The table lists the electron affinity and band gap of 11 films that contain oxygen, as calculated with PBEsol in the unnamed code.

```
crystal           crystal structure    film  electron affinity (eV)  band gap (eV)
SrBiSbO6(11-20)                P312   5.4 Å                   5.241          1.349
ZrTiO4(110)                    C2/m  11.0 Å                   3.817          3.286
SnO2(001)                    rutile   8.0 Å                   5.871          0.588
TaGaO4(110)                I4_1/amd   4.5 Å                   5.476          2.538
CsRbO2(100)                    Imm2  10.5 Å                   1.036          0.960
AlInCu2O4(10-10)              P-3m1   5.3 Å                   4.358          0.687
GaBiTeO6(11-20)                P312  10.4 Å                   5.073          2.051
LiInO2(100)                I4_1/amd  10.8 Å                   3.646          1.887
SrO2(100)                      Cmcm   7.7 Å                   1.615          2.472
TiO2(101)                  I4_1/amd  14.0 Å                   5.079          2.376
Cu2O(311)                     Pn-3m   5.1 Å                   4.561          0.722
```

The largest electron affinity in the table is found for SnO2(001) (5.871 eV), the smallest for CsRbO2(100) (1.036 eV). In these data, the band gap gives no clear indication of the electron affinity.